Calculated values of density and volume per atom for crystals that contain bismuth

For 17 crystals that contain bismuth, the table gives the density and volume per atom as we calculate them with PBE+D4, using CP2K. Unlike the other columns, the mean atomic mass follows directly from the formula.

```
crystal       structure  density (g/cm³)  mean atomic mass (u)  volume per atom (Å³)
KLi6BiO6           R-3m              4.2                    28                  11.0
Al4BiSb3          P-4m2              4.7                    85                  30.0
BiSb3Se2S4           Cm              5.7                    86                  25.0
BiSb3TeSe2S3         Cm              6.0                    96                  26.3
Ba3BiN         P6_3/mmc              6.0                   127                  34.9
AlBBiAs            P3m1              6.1                    80                  21.9
AlGa3Bi2As2          Cm              6.1                   100                  27.3
RbKBi2O4             C2              6.1                    76                  20.6
BiSb3Te3Se2S         Cm              6.5                   115                  29.4
KBiO2              R-3m              6.6                    70                  17.7
BiSb3Te4Se2          Cm              6.7                   124                  30.7
NaBiTeO          P4/nmm              6.9                    94                  22.8
BiSbTe3            P2/m              7.2                   143                  33.0
GaBi           wurtzite              7.2                   139                  32.2
Bi2Te2Se           R-3m              7.8                   150                  31.9
AgBiO2             P4mm              9.5                    87                  15.2
Lu4Bi3P           Pm-3m             10.3                   170                  27.4
```

- We see mean atomic mass and volume per atom move together in most rows: a crystal with a higher mean atomic mass usually has a larger volume per atom.
- The tendency does not hold for BiSb3TeSe2S3 and Al4BiSb3. Although BiSb3TeSe2S3 has the higher mean atomic mass of the two, 96 u against 85 u, its volume per atom of 26.3 Å³ is smaller than the 30.0 Å³ of Al4BiSb3.
- A close match in mean atomic mass (86 u for BiSb3Se2S4, 87 u for AgBiO2) does not carry over to the volume per atom, which is 25.0 Å³ for BiSb3Se2S4 and 15.2 Å³ for AgBiO2.
- Ba3BiN has the largest volume per atom in the table, 34.9 Å³, and KLi6BiO6 has the smallest volume per atom, 11.0 Å³.